Crystals that contain nitrogen compared by minimum optical phonon frequency and formation energy

The table below lists the minimum optical phonon frequency and formation energy of 12 crystals that contain nitrogen, calculated with PET-OMAD-S in UPET 0.3.1.

| crystal | min. optical phonon at Γ (cm⁻¹) | formation energy (eV/atom) |
|---|---|---|
| TiTa2NbN4 (I-4m2) | -226.39 | -1.3490 |
| SnCN2 (Ima2) | -741.08 | 0.6455 |
| YSc2Ga3N6 (P3m1) | -92.90 | -1.0312 |
| NbVCN (P3m1) | 228.21 | -0.7934 |
| Sc2Al3Ga3N8 (Pm) | 96.33 | -1.1788 |
| B2PN (P3m1) | 266.49 | -0.3533 |
| Zr3MoN4 (P-6m2) | 101.36 | -1.5195 |
| ZrTiN2 (R-3m) | 186.92 | -1.9226 |
| Ta2VCN2 (Pm) | 140.88 | -0.8616 |
| Hf2TiCN2 (P3m1) | 107.16 | -1.6599 |
| HfNb3CN3 (Pm-3m) | -118.90 | -1.2474 |
| HfTi4N5 (R-3m) | 107.71 | -1.9409 |

Plotted against each other, the formation energy and the minimum optical phonon frequency of these crystals scatter without a clear trend. Of the crystals in the table, B2PN has the highest minimum optical phonon frequency, at 266.49 cm⁻¹, and SnCN2 has the lowest, at -741.08 cm⁻¹. Negative values in the phonon table stand for imaginary frequencies, which show that the structure is not stable in this form.